Listed are 8 crystals that contain zinc together with their volume per atom and formation energy. The numbers come from calculations with SevenNet-0, run in SevenNet.

| crystal | structure | volume per atom (Å³) | formation energy (eV/atom) |
|---|---|---|---|
| ZnCd4Te4Se | R3m | 33.70 | -0.50 |
| ZnCdTeSe | I-4m2 | 29.68 | -0.56 |
| ZnCd2Te3 | P-3m1 | 27.25 | -0.27 |
| Zr4ZnGeC2 | P-6m2 | 17.10 | -0.71 |
| MgZn2 | P6_3/mmc | 16.80 | -0.13 |
| Zn2CdO3 | P3m1 | 13.85 | -1.29 |
| ZnFeCo2 | Heusler | 11.73 | -0.10 |
| ZnCu5O6 | P-3m1 | 9.67 | -0.58 |

At 33.70 Å³, ZnCd4Te4Se tops the table in volume per atom, while ZnCu5O6 sits at the bottom with 9.67 Å³. If you sort the entries by volume per atom, the formation energy does not follow any clear pattern. If you separate out the 3 crystals that contain tellurium, their mean volume per atom comes to 30.21 Å³. The remaining crystals have a mean of 13.83 Å³.